Calculated formation energy and mean nearest-neighbour distance for crystals of space group Cm that contain oxygen

So what's in the table: 12 crystals of space group Cm that contain oxygen, with formation energy and mean nearest-neighbour distance for each, worked out using MACE-MPA-0 in MACE.

| crystal | formation energy (eV/atom) | mean nearest-neighbour distance (Å) |
|---|---|---|
| Zn5CuO6 | −1.38 | 1.992 |
| Mg3CuO4 | −2.22 | 2.030 |
| In2Cd3SiO8 | −1.67 | 2.017 |
| ZrHfN2O | −2.19 | 2.136 |
| ZrHfSiGeO8 | −2.86 | 1.880 |
| Mg3Zn2SnO6 | −2.05 | 2.011 |
| LuY2ScO6 | −3.63 | 2.143 |
| MgZn2HgO4 | −1.52 | 2.033 |
| NaLaZr2O6 | −3.27 | 2.138 |
| La3LuO6 | −3.61 | 2.300 |
| ZnCuO2 | −1.02 | 1.974 |
| LuIn3O6 | −2.19 | 2.119 |

ZnCuO2 has the highest formation energy here, −1.02 eV/atom. At the other end is LuY2ScO6, with −3.63 eV/atom. Crystals with a larger mean nearest-neighbour distance mostly have a lower formation energy. It doesn't hold for MgZn2HgO4 compared with ZrHfSiGeO8. Its mean nearest-neighbour distance is larger (2.033 Å against 1.880 Å), yet its formation energy, at −1.52 eV/atom, is higher than that of ZrHfSiGeO8, at −2.86 eV/atom. The 4 crystals that contain zinc have a mean formation energy of −1.49 eV/atom, the rest −2.71 eV/atom. With mean nearest-neighbour distance at 2.136 Å and 2.138 Å, ZrHfN2O and NaLaZr2O6 are practically twins there, but not in formation energy, where they have −2.19 eV/atom and −3.27 eV/atom.